Calculations with PBEsol, carried out in CP2K, give the Fermi velocity and density of states near the Fermi level of the 6 crystals that contain indium listed below. All calculations start from structures relaxed earlier with PBE. Derived from the formula alone, the mean atomic mass is not a calculated result.

```
crystal,structure,mean Fermi velocity (×10⁵ m/s),mean atomic mass (u),DOS within 0.2 eV of the Fermi level (states/eV per atom)
In2PdPt,C2/m,8.09,132.78,0.4
In2AgSn,P4/mmm,8.11,114.05,0.4
In2CuSn,P4/mmm,8.14,102.97,0.4
In2NiSn,P4/mmm,7.37,101.76,0.5
TaInS2,P-6m2,5.00,89.97,0.4
InCuO2,R3m,1.85,52.59,0.4
```

The Fermi velocity spans from 1.85 ×10⁵ m/s for InCuO2 up to 8.14 ×10⁵ m/s for In2CuSn. Where the mean atomic mass is higher, the Fermi velocity is mostly higher too. Compared with In2CuSn, In2PdPt has the higher mean atomic mass (132.78 u against 102.97 u). Even so, its Fermi velocity is lower: 8.09 ×10⁵ m/s against 8.14 ×10⁵ m/s. A mean Fermi velocity of 7.87 ×10⁵ m/s is found for the 3 crystals that contain tin, compared with 4.98 ×10⁵ m/s for the others.